### Results for crystals of three elements: band gap and effective electron mass

For 9 crystals of three elements, the band gap and effective electron mass were calculated with RPBE, using Quantum ESPRESSO 7.5, and are summarised in the table.

\begin{tabular}{lrrr}
\hline
crystal & structure & band gap (eV) & electron mass (mₑ) \\
\hline
ScAlO3 & R-3c & 3.96 & 2.15 \\
BaZrO3 & cubic perovskite & 3.18 & 0.53 \\
Sc2CdO4 & spinel & 2.80 & 0.37 \\
ZrGeO4 & I-4m2 & 2.79 & 0.65 \\
HfTi3O8 & C222 & 2.28 & 0.77 \\
B4PN3 & P-43m & 1.81 & 0.36 \\
Y2Mg3As4 & P-43m & 1.41 & 0.46 \\
YAlN2 & R-3m & 0.85 & 0.34 \\
ScInN2 & P4/mmm & 0.37 & 0.09 \\
\hline
\end{tabular}

At the ends of the range of the effective electron mass stand ScAlO3 (2.15 mₑ) and ScInN2 (0.09 mₑ). A general tendency is seen: as the band gap becomes larger, the effective electron mass mostly becomes larger too. An exception is seen for BaZrO3 and HfTi3O8: BaZrO3 has the larger band gap of the two (3.18 eV against 2.28 eV), yet its effective electron mass is smaller (0.53 mₑ against 0.77 mₑ).